Calculations with PBE+rVV10L, performed in VASP, provide the volume per atom and density of 8 crystals of space group R3m, which are shown in the table. The mean atomic mass is not a result of the calculations. It follows directly from the chemical formula.

```
crystal    volume per atom (Å³)  mean atomic mass (u)  density (g/cm³)
Bi5Sb3                    34.11                 176.3             8.58
In2SbAs                   32.46                 106.6             5.45
HfSiGe4N8                 10.60                  43.5             6.82
SrTiO3                    12.20                  36.7             4.99
NiAgAsCl                  18.18                  69.2             6.32
MoTeS                     21.42                  85.2             6.61
SiPbP2                    26.41                  74.3             4.67
SnPb4SeS4                 26.57                 115.5             7.22
```

As a rule, though not without exceptions, the crystals whose volume per atom is larger are also those whose mean atomic mass is higher. The comparison of In2SbAs with SnPb4SeS4 runs against this pattern. Although In2SbAs has a larger volume per atom (32.46 Å³ versus 26.57 Å³), its mean atomic mass of 106.6 u is lower than that of SnPb4SeS4 (115.5 u). The largest volume per atom in the table belongs to Bi5Sb3 (34.11 Å³), while HfSiGe4N8 has the smallest (10.60 Å³).